### Calculated mean nearest-neighbour distance, net spin moment per atom and degree of spin polarisation near the Fermi level of crystals of space group Immm

For 13 crystals of space group Immm, the table gives mean nearest-neighbour distance, net spin moment per atom and degree of spin polarisation near the Fermi level as calculated with PBEsol in VASP.

```
crystal   mean nearest-neighbour distance (Å)  net moment per atom (μB)  degree of spin polarisation (%)
EuZnSn                                 2.8196                      2.35                               79
EuZnSi                                 2.6454                      2.32                               90
Ni2Au                                  2.5243                      0.32                               74
Mn3Ga4                                 2.4823                      1.06                               26
Co2NiCu2                               2.4458                      0.68                               60
BaY2MnO5                               2.2027                      0.46                               46
Zr3V2N5                                2.1681                      0.25                               32
Ta2CrC3                                2.1476                      0.34                               19
Ti4CrN5                                2.0747                      0.20                                2
Ca2CoO3                                2.0109                      0.18                               76
TaFe2B4                                1.9324                      0.26                               56
Fe2MoB4                                1.9313                      0.20                               62
Fe2WB4                                 1.9301                      0.18                               53
```

At 2.8196 Å, the mean nearest-neighbour distance of EuZnSn is the largest in the table. At 1.9301 Å, that of Fe2WB4 is the smallest. Net spin moment per atom and mean nearest-neighbour distance tend to rise together, with a larger net spin moment per atom mostly paired with a larger mean nearest-neighbour distance. Against this tendency, Co2NiCu2 has a larger net spin moment per atom than Ni2Au (0.68 μB against 0.32 μB) and yet a smaller mean nearest-neighbour distance (2.4458 Å against 2.5243 Å). TaFe2B4 and Ti4CrN5 also run against the tendency, since the net spin moment per atom is larger for TaFe2B4 (0.26 μB against 0.20 μB) but the mean nearest-neighbour distance of TaFe2B4 (1.9324 Å) is smaller than that of Ti4CrN5 (2.0747 Å).